### Calculated shear modulus, volume per atom and density of crystals of three elements

The table below lists the shear modulus, volume per atom and density I have calculated so far for 13 crystals of three elements, using PET-MAD-S 1.6 in UPET. The mean atomic mass column is taken from the formulas and not from any of the runs.

```
crystal            shear modulus (GPa)  volume per atom (Å³)  mean atomic mass (u)  density (g/cm³)
Mg6SeS5 (P31m)                      19                 23.29                 32.09            2.288
Al2AsP (Cm)                         44                 21.69                 39.96            3.060
B2PN (Ima2)                        155                  8.85                 16.65            3.124
Al3GaF12 (Im-3m)                    74                 12.07                 23.67            3.257
BaBeS4 (P2_1/c)                     22                 22.01                 45.76            3.453
NaAg4Cl5 (C2/m)                      9                 21.64                 63.17            4.846
LiGaAg2 (Heusler)                   28                 15.65                 73.10            7.755
Nb6C2N (P312)                       69                 13.95                 66.16            7.874
NbRuGe (P-6m2)                      62                 15.44                 88.87            9.556
CuAu2Sn3 (C2/m)                     25                 21.52                135.60           10.465
HfMo3N4 (P-6m2)                    144                 10.34                 65.30           10.487
Ag2AuSb (P-3m1)                      9                 20.00                133.62           11.095
ZnCu2Hg (Pmmm)                      30                 14.29                 98.27           11.420
```

On the whole, a lower shear modulus is mostly found in the crystals whose volume per atom is larger. I note an exception in Al2AsP compared with Ag2AuSb: its volume per atom is larger (21.69 Å³ versus 20.00 Å³), while its shear modulus is higher (44 GPa versus 9 GPa). The 3 crystals that contain nitrogen have a mean shear modulus of 123 GPa, while the others average 32 GPa.